For 11 sheets that contain sulfur, we calculated the minimum direct gap, ionisation energy and mean nearest-neighbour distance with HSE06+D3, using VASP. The results are collected in the table below.

\begin{tabular}{lrrrr}
\hline
crystal & form & minimum direct gap (eV) & ionisation energy (eV) & mean nearest-neighbour distance (Å) \\
\hline
SiS & 2 layers & 0.98 & 5.442 & 2.14 \\
Hf2TiSe4S2 & single layer & 1.00 & 6.050 & 2.55 \\
InS & 4 layers & 1.95 & 6.406 & 2.52 \\
SbS2 & 2 layers & 2.01 & 5.191 & 2.29 \\
ZrS3 & 2 layers & 2.01 & 6.584 & 2.32 \\
PdPt3S8 & single layer & 2.22 & 6.952 & 2.37 \\
WMoS4 & single layer & 2.32 & 6.219 & 2.39 \\
V2Pd3S8 & 2 layers & 2.51 & 7.444 & 2.16 \\
InSbS & single layer & 2.59 & 5.793 & 2.62 \\
SnS2 & 2 layers & 2.70 & 7.382 & 2.56 \\
SiS2 & 2 layers & 2.94 & 7.018 & 2.29 \\
\hline
\end{tabular}

InSbS has the largest mean nearest-neighbour distance in the table, at 2.62 Å, and SiS has the smallest mean nearest-neighbour distance, at 2.14 Å. The minimum direct gap and the mean nearest-neighbour distance do not appear to be related in any systematic way here.